The 8 crystals that contain arsenic in the table were treated with PET-OMAD-S in UPET, and their density and volume per atom are given as calculated. The column of mean atomic mass is fixed by the composition and does not depend on the calculations.

```
crystal     structure  density (g/cm³)  mean atomic mass (u)  volume per atom (Å³)
Al5In2As6P         Cm             4.20                 60.36                  23.9
Ga2In2AsN3       Fmm2             6.38                 60.75                  15.8
Ga5As3P2         Imm2             4.88                 63.53                  21.6
In2AsN         P4/mmm             7.33                 79.64                  18.0
ZrAs2            Pnma             7.16                 80.36                  18.6
GaInAs2           R3m             5.44                 83.60                  25.5
CdGeAs2            Cm             5.40                 83.72                  25.7
TaWAs2           Pmm2            13.00                128.66                  16.4
```

Ordered by density, the crystals fall roughly into the reverse order of volume per atom. Compared with Ga2In2AsN3, In2AsN has a higher density (7.33 g/cm³ against 6.38 g/cm³) but a larger volume per atom (18.0 Å³ against 15.8 Å³), contrary to the trend.

In2AsN is denser than Ga2In2AsN3 despite its larger volume per atom, because its atoms are heavier on average, with a mean atomic mass of 79.64 u against 60.75 u. Since density is mean atomic mass divided by volume per atom, this accounts for the difference. The volume per atom ranges from 15.8 Å³ for Ga2In2AsN3 to 25.7 Å³ for CdGeAs2.